How crystals of space group P-3m1 compare: minimum direct gaps

VASP was used to compute the minimum direct gaps of 13 crystals of space group P-3m1 with PBE0. The table collects the results. Before these calculations, the structures had been relaxed with PBEsol. The mean atomic mass is not a calculated result. It follows directly from each formula.

| crystal | minimum direct gap (eV) | mean atomic mass (u) |
|---|---|---|
| Cs2TiF6 | 7.951 | 47.5 |
| Sc2O3 | 6.449 | 27.6 |
| BaLi2S2 | 4.798 | 43.1 |
| BaNa2S2 | 4.775 | 49.5 |
| ScGa2InO6 | 4.701 | 39.5 |
| ScGaCu2O4 | 4.445 | 38.2 |
| La2SeO2 | 4.397 | 77.8 |
| ScInCu2O4 | 3.912 | 43.9 |
| Mg3P2 | 3.309 | 27.0 |
| ScAlN2 | 3.221 | 25.0 |
| BaAg2S2 | 2.732 | 83.4 |
| Mg3Sb2 | 2.448 | 63.3 |
| Mg3As2 | 2.380 | 44.6 |

Does the minimum direct gap follow the mean atomic mass here? Not in any clear way.